This table gives calculated ionisation energy, electron affinity and band gap for 8 films with (001) faces. The calculations used r2SCAN+rVV10 and were run in VASP 6.6.1. The structures come from an earlier relaxation with PBE.

| crystal | crystal structure | film | ionisation energy (eV) | electron affinity (eV) | band gap (eV) |
|---|---|---|---|---|---|
| LuN(001) | rock salt | 11.9 Å | 3.6 | 3.0 | 0.6 |
| PbTe(001) | rock salt | 9.8 Å | 4.8 | 3.7 | 1.1 |
| SnO2(001) | rutile | 6.5 Å | 7.2 | 6.1 | 1.2 |
| TiO2(001) | I4_1/amd | 12.1 Å | 6.5 | 4.8 | 1.7 |
| GeO2(001) | P4_12_12 | 11.0 Å | 8.5 | 6.2 | 2.3 |
| MgTi2O5(001) | Cmcm | 10.1 Å | 6.4 | 3.8 | 2.6 |
| MgS(001) | rock salt | 7.8 Å | 5.9 | 2.5 | 3.4 |
| SiO2(001) | – | 7 Å, O at the surface | 8.4 | 4.4 | 4.1 |

The highest ionisation energy belongs to GeO2(001) (8.5 eV), the lowest ionisation energy to LuN(001) (3.6 eV). Crystals with a higher ionisation energy tend to have a larger electron affinity as well. MgS(001) and LuN(001) run the other way. The ionisation energy of MgS(001), at 5.9 eV, is higher than the 3.6 eV of LuN(001), yet the electron affinity of MgS(001) is smaller, at 2.5 eV against 3.0 eV. The ionisation energy of GeO2(001) (8.5 eV) is close to that of SiO2(001) (8.4 eV). Their electron affinity, however, differs clearly, at 6.2 eV against 4.4 eV.